The following table contains calculated maximum zone-centre phonon frequency without LO shift and Young's modulus for 7 crystals of four elements. The calculations used PET-OMAD-S as implemented in UPET 0.3.1.

| crystal | structure | max. phonon at Γ, no LO shift (cm⁻¹) | Young's modulus (GPa) |
|---|---|---|---|
| Li2AgAuSn2 | P-6m2 | 323 | 25 |
| CsHgIBr2 | P4/mmm | 142 | 29 |
| Mg2Zn2TeSe3 | Pm | 299 | 47 |
| AgAuPd6Sn4 | C2/m | 187 | 75 |
| Al3Ga5As5P3 | P3m1 | 426 | 97 |
| TaNbAsP | Imm2 | 373 | 237 |
| Ti2VCN2 | Imm2 | 694 | 419 |

A higher Young's modulus tends to accompany a higher maximum zone-centre phonon frequency without LO shift, though not in every case. Although AgAuPd6Sn4 has a higher Young's modulus than Li2AgAuSn2 (75 GPa and 25 GPa), its maximum zone-centre phonon frequency without LO shift of 187 cm⁻¹ is lower than the 323 cm⁻¹ of Li2AgAuSn2. The Young's modulus ranges from 25 GPa for Li2AgAuSn2 to 419 GPa for Ti2VCN2.

Calculations of this kind do not establish whether all of these crystals can be synthesized, and some of them exist only hypothetically.